# Band gaps in a set of crystals of four elements

Calculations with LDA, performed in GPAW, provide the band gaps of the 9 crystals of four elements tabulated below. Structural relaxation had been performed separately, with r2SCAN+rVV10, before the values reported here were computed. The column for mean atomic mass requires no calculation, since it is determined by the chemical formula. These calculations do not establish that each of the crystals can be prepared, and some have so far been described only on paper.

| crystal | structure | mean atomic mass (u) | band gap (eV) |
|---|---|---|---|
| HfNbTe3S | P3m1 | 114.4 | 0.0 |
| WMo3Te5Se3 | Pm | 112.2 | 0.8 |
| WMoTeSe3 | P-3m1 | 107.4 | 0.7 |
| TaW2MoSe8 | Pmm2 | 106.4 | 0.0 |
| BaPbPCl | Pmm2 | 102.7 | 0.0 |
| W4TeSe3S4 | Pm | 102.3 | 0.9 |
| ScPbPBr2 | P-6m2 | 88.6 | 1.0 |
| GeSnTeS | R3m | 87.8 | 0.4 |
| CoC2S2N2 | C2/m | 25.0 | 0.0 |

With a mean atomic mass of 102.7 u, BaPbPCl is nearly matched by W4TeSe3S4 (102.3 u) in this respect, yet the band gap differs markedly, being 0.0 eV for BaPbPCl and 0.9 eV for W4TeSe3S4. Comparing the columns for mean atomic mass and band gap reveals no consistent trend.